## Table: maximum gap near the Fermi level, substitution energy and change in volume per atom for point defects in crystals that contain tantalum

Below are 9 point defects in crystals that contain tantalum with their maximum gap near the Fermi level, substitution energy and change in volume per atom, as calculated in the unnamed plane-wave code with PBEsol.

| crystal | crystal structure | defect | max. gap near the Fermi level (eV) | substitution energy (eV) | change in volume (%) |
|---|---|---|---|---|---|
| CaTa4O11 | P6_322 | V-doped, cell of 32 atoms | 2.1 | 2.541 | −1.262 |
| MgTiTa2O8 | P2 | Ru-doped, cell of 24 atoms | 0.7 | 7.431 | −1.047 |
| LiTaO3 | R3c | Au-doped, cell of 70 atoms | 1.9 | 11.387 | −0.316 |
| Ta2O5 | Cmmm | Mo-doped, cell of 28 atoms | 1.6 | 3.666 | −0.173 |
| TaNbO5 | Pm | F-doped, cell of 28 atoms | 1.9 | −0.630 | 0.433 |
| TaNbAl2O8 | Cm | Ge-doped, cell of 36 atoms | 3.7 | 5.357 | 0.667 |
| Sr2TaAlO6 | Fm-3m | Zn-doped, cell of 40 atoms | 3.5 | 6.301 | 1.339 |
| MgTa2O6 | Pmn2_1 | P-doped, cell of 36 atoms | 1.4 | 6.975 | 1.872 |
| K2TaSbO6 | Fm-3m | F-doped, cell of 40 atoms | 1.5 | 0.286 | 2.531 |

Sorting by change in volume per atom does not bring the substitution energy into any recognisable order.

These are neutral defects, with energies given for exchange of atoms with the pure elements.